The table lists the minimum direct gaps of 17 crystals that contain sulfur, calculated with G0W0@PBE in ABINIT. Before these calculations, all structures had been relaxed with PBE. No calculation enters the mean atomic mass, which the formula alone fixes.

```
crystal     structure  minimum direct gap (eV)  mean atomic mass (u)
La2SO2          P-3m1                      4.8                 68.38
Y2SO2           P-3m1                      4.8                 48.37
SiS2            I-42d                      4.8                 30.74
CaHfSO2        P4/mmm                      4.3                 56.53
Mg3Se2S          P3m1                      3.9                 43.82
Rb2S     antifluorite                      3.8                 67.67
Cs2S     antifluorite                      3.8                 99.29
KNbSO2           P4mm                      3.6                 39.21
Au2S            Pn-3m                      2.9                142.00
TiPbSO2          P4mm                      2.7                 63.83
Ag2S            Pn-3m                      2.7                 82.60
Zn2SeS          P-4m2                      2.3                 60.45
LaBiS3           P3m1                      2.2                 88.81
KTaSO2         P4/mmm                      2.0                 56.82
ZrHfS4          P-4m2                      1.6                 66.33
MgHgS2           P3m1                      1.4                 72.25
FeS2             Pnnm                      0.9                 39.99
```

Across the table, the minimum direct gap says little about the mean atomic mass.